The birefringence, density, volume per atom and electronic permittivity of 15 crystals of four elements were calculated with PBEsol, using VASP, and are given in the table.

\begin{tabular}{lrrrr}
\hline
crystal & birefringence, extraordinary less ordinary index & density (g/cm³) & volume per atom (Å³) & electronic relative permittivity \\
\hline
KAlSiO4 (P31c) & -0.004 & 2.590 & 14.49 & 2.5 \\
Cs3RbI2Br2 (I4mm) & -0.007 & 4.540 & 41.04 & 3.3 \\
NaLaTi2O6 (I-42m) & 0.023 & 5.156 & 11.39 & 6.6 \\
Sr2ZrHfO6 (Fm-3m) & 0.000 & 6.446 & 13.93 & 4.5 \\
ZrTiPb2O6 (Fm-3m) & 0.000 & 8.251 & 13.07 & 7.6 \\
Sr2TaAlO6 (R-3) & 0.000 & 6.764 & 11.76 & 4.4 \\
YV2InO8 (I-4) & -0.120 & 5.318 & 11.28 & 5.5 \\
Mg2TaAlO6 (Fm-3m) & 0.000 & 5.390 & 10.86 & 4.5 \\
LiGePO4 (I-4) & 0.007 & 3.072 & 13.48 & 3.5 \\
Ba2CaTeO6 (I4/m) & 0.008 & 6.083 & 14.69 & 4.0 \\
Ba2SrTeO6 (R-3) & -0.018 & 6.191 & 15.72 & 4.0 \\
CuCNO (R3m) & 0.585 & 3.681 & 11.91 & 4.3 \\
TiPbBi2O6 (R3) & -0.224 & 8.575 & 14.89 & 7.6 \\
GaBP2O8 (P-4) & 0.037 & 2.995 & 12.50 & 2.6 \\
Cs2AgBiI6 (Fm-3m) & 0.000 & 5.245 & 42.55 & 7.4 \\
\hline
\end{tabular}

Electronic permittivity averages 7.3 over the 3 crystals that contain titanium and 4.2 over the remaining ones. A higher density generally goes with a higher electronic permittivity here, though not in every case. Sr2TaAlO6 and Cs2AgBiI6 go against this: Sr2TaAlO6 has the higher density (6.764 g/cm³ against 5.245 g/cm³) but the lower electronic permittivity (4.4 against 7.4). Likewise, Ba2SrTeO6 has a higher density than NaLaTi2O6 (6.191 g/cm³ vs. 5.156 g/cm³) but a lower electronic permittivity (4.0 vs. 6.6).